Table of mean nearest-neighbour distance and minimum direct gap for films with (010) faces

Listed below are 11 films with (010) faces with their mean nearest-neighbour distance and minimum direct gap. The values were calculated in GPAW 26.7.0 at the LDA level.

```json
[
  {"crystal": "Ga2S3(010)", "crystal structure": "Cc", "film": "6.3 Å", "mean nearest-neighbour distance (Å)": 2.26, "minimum direct gap (eV)": 1.900},
  {"crystal": "AlGa4As5(010)", "crystal structure": "Cm", "film": "4.0 Å", "mean nearest-neighbour distance (Å)": 2.38, "minimum direct gap (eV)": 1.712},
  {"crystal": "Al2In2As3P(010)", "crystal structure": "Cm", "film": "4.1 Å", "mean nearest-neighbour distance (Å)": 2.40, "minimum direct gap (eV)": 1.881},
  {"crystal": "GeSnS2(010)", "crystal structure": "Cm", "film": "5.8 Å", "mean nearest-neighbour distance (Å)": 2.42, "minimum direct gap (eV)": 0.445},
  {"crystal": "GaAlAs2(010)", "crystal structure": "Cm", "film": "17.9 Å", "mean nearest-neighbour distance (Å)": 2.42, "minimum direct gap (eV)": 1.321},
  {"crystal": "AlIn2As2P(010)", "crystal structure": "Cm", "film": "6.2 Å", "mean nearest-neighbour distance (Å)": 2.44, "minimum direct gap (eV)": 0.857},
  {"crystal": "Ga2InAs3(010)", "crystal structure": "Imm2", "film": "18.3 Å", "mean nearest-neighbour distance (Å)": 2.46, "minimum direct gap (eV)": 0.572},
  {"crystal": "In3As2P(010)", "crystal structure": "Imm2", "film": "19.0 Å", "mean nearest-neighbour distance (Å)": 2.55, "minimum direct gap (eV)": 0.496},
  {"crystal": "Ga2Te3(010)", "crystal structure": "Cc", "film": "14.2 Å", "mean nearest-neighbour distance (Å)": 2.56, "minimum direct gap (eV)": 0.431},
  {"crystal": "Sc2GeTe3Se(010)", "crystal structure": "Imm2", "film": "8.6 Å", "mean nearest-neighbour distance (Å)": 2.67, "minimum direct gap (eV)": 0.640},
  {"crystal": "Bi3SbTe4S2(010)", "crystal structure": "Cm", "film": "8.4 Å", "mean nearest-neighbour distance (Å)": 2.71, "minimum direct gap (eV)": 0.474}
]
```

Where the minimum direct gap was larger, the mean nearest-neighbour distance was usually smaller. The tendency did not hold for Sc2GeTe3Se(010) and GeSnS2(010). Sc2GeTe3Se(010) had a minimum direct gap of 0.640 eV and a mean nearest-neighbour distance of 2.67 Å, while GeSnS2(010) had 0.445 eV and 2.42 Å, so the larger minimum direct gap came with the larger mean nearest-neighbour distance. The calculated minimum direct gap was largest for Ga2S3(010) (1.900 eV) and smallest for Ga2Te3(010) (0.431 eV).